**Calculated volume per atom and maximum atomic spin moment for crystals that contain silicon**

The volume per atom and maximum atomic spin moment of 6 crystals that contain silicon were computed at the PBEsol level with GPAW 26.7.0. The table below collects the results. The column for mean atomic mass was derived from the chemical formula, not calculated.

```
crystal,structure,mean atomic mass (u),volume per atom (Å³),max. spin moment of an atom (μB)
Fe6SiGe2,P-62m,56.49,11.9,2.25
Fe3Si,Cu3Au type,48.91,11.1,2.03
MnFeSi,P6_3/mmc,46.29,11.1,2.01
NiSiBi2O6,R3,60.07,11.1,1.59
CoNiMo2Si2,R-3m,60.95,14.2,1.00
Pd3Ru3Si2Ge,P-6,83.47,14.0,0.08
```

A higher mean atomic mass generally went together with a larger volume per atom. Against this tendency, the volume per atom of NiSiBi2O6 (11.1 Å³) was smaller than that of Fe6SiGe2 (11.9 Å³), even though its mean atomic mass was higher (60.07 u against 56.49 u).